Crystals that contain tungsten: mean nearest-neighbour distance, maximum zone-centre phonon frequency without LO shift and minimum optical phonon frequency

The table lists the mean nearest-neighbour distance, maximum zone-centre phonon frequency without LO shift and minimum optical phonon frequency of 13 crystals that contain tungsten. All values were calculated with SevenNet-0 in SevenNet.

| crystal | mean nearest-neighbour distance (Å) | max. phonon at Γ, no LO shift (cm⁻¹) | min. optical phonon at Γ (cm⁻¹) |
|---|---|---|---|
| TaW2 (Fmmm) | 2.7175 | 162 | 62.0 |
| WMo (Cmme) | 2.7125 | 162 | 59.6 |
| TaNbW2 (Pmmm) | 2.8085 | 189 | 71.5 |
| HfCrW (Imma) | 2.7368 | 201 | 65.0 |
| NiW2 (fluorite) | 2.4895 | 250 | 81.6 |
| PdWGe (P-62m) | 2.4941 | 273 | -80.9 |
| Co2W2CS (Pmn2_1) | 2.0461 | 573 | -73.9 |
| WO3 (ReO3 type) | 1.9306 | 593 | -71.2 |
| CdW2SnO8 (P2) | 1.9629 | 807 | 41.4 |
| Mg2CdWO6 (Imm2) | 1.9672 | 808 | -77.0 |
| KEuHfWO6 (F-43m) | 2.1911 | 820 | -121.6 |
| W2MoO9 (Cmmm) | 1.9297 | 935 | -226.2 |
| WMoO6 (P42_12) | 1.8531 | 1035 | -185.4 |

In this table, the minimum optical phonon frequency mostly falls as the maximum zone-centre phonon frequency without LO shift rises. A few crystals may depart from this. The trend does not hold for NiW2 and WMo. NiW2 has a higher maximum zone-centre phonon frequency without LO shift than WMo (250 cm⁻¹ and 162 cm⁻¹). Its minimum optical phonon frequency of 81.6 cm⁻¹ is still higher than the 59.6 cm⁻¹ of WMo. Of all crystals listed, NiW2 has the highest minimum optical phonon frequency (81.6 cm⁻¹). W2MoO9 has the lowest minimum optical phonon frequency (-226.2 cm⁻¹). Compare CdW2SnO8 and KEuHfWO6. Their maximum zone-centre phonon frequencies without LO shift are 807 cm⁻¹ and 820 cm⁻¹, nearly equal. Their minimum optical phonon frequencies are 41.4 cm⁻¹ and -121.6 cm⁻¹, clearly different. The 6 crystals that contain oxygen have a mean minimum optical phonon frequency of -106.7 cm⁻¹. For the others, the mean is 26.4 cm⁻¹.

Negative values in the phonon table stand for imaginary frequencies. An imaginary frequency shows that the structure is not stable in this form.